## Defect formation energy and maximum gap near the Fermi level of point defects in crystals that contain gallium

The following table gives calculated values of defect formation energy and maximum gap near the Fermi level for 14 point defects in crystals that contain gallium. All calculations used PBE+D3(BJ) and were run in GPAW 26.7.0.

| crystal | crystal structure | defect | defect formation energy (eV) | max. gap near the Fermi level (eV) |
|---|---|---|---|---|
| GaS | R-3m | Ga vacancy, +2.4% biaxial strain in the (0001) plane, cell of 51 atoms | 1.090 | 0.99 |
| GaSe | R3m | Ga-on-Se antisite (site 1 of 2), cell of 52 atoms | 4.234 | 0.98 |
| Ga3InSe3S | P3m1 | S interstitial, cell of 33 atoms | −0.055 | 0.57 |
| Ga2SeS | P-6m2 | Ga vacancy (next to 1 Ga and 3 S), cell of 31 atoms | 3.239 | 0.49 |
| Ga3InSe4 | P3m1 | Ga vacancy (site 2 of 3), cell of 31 atoms | 2.345 | 0.46 |
| Ga4Te2SeS | P3m1 | H interstitial, cell of 33 atoms | 1.198 | 0.46 |
| Ga3InTeSe3 | P1 | Se-on-Te antisite (site 1 of 2), cell of 32 atoms | −0.498 | 0.39 |
| LaGaTe3 | P3m1 | Te interstitial, cell of 36 atoms | 0.688 | 0.37 |
| GaInTeSe | P3m1 | Ga vacancy (next to 1 Ga and 3 Se), cell of 31 atoms | 2.084 | 0.33 |
| Ga3InTe4 | P3m1 | Ga vacancy (site 2 of 3), cell of 31 atoms | 1.827 | 0.31 |
| Ga2In2Se3S | P3m1 | Se-on-S antisite, +1% biaxial strain in the (0001) plane, cell of 32 atoms | 0.146 | 0.25 |
| Ga2In2TeSe3 | P3m1 | Se vacancy (site 1 of 3), cell of 31 atoms | 2.294 | 0.22 |
| Ga6In2Se5S3 | P3m1 | In-on-S antisite (site 2 of 3), cell of 48 atoms | 3.212 | 0.20 |
| GaIn3Te2Se2 | P3m1 | In-on-Ga antisite, cell of 32 atoms | 0.119 | 0.20 |

Reading down the defect formation energy column, the highest value is that of the Ga-on-Se antisite in GaSe, 4.234 eV, and the lowest value is that of the Se-on-Te antisite in Ga3InTeSe3, −0.498 eV. No clear trend connects the defect formation energy with the maximum gap near the Fermi level for these crystals.

All defects are taken as neutral. Their energies are given for exchange of atoms with the pure elements.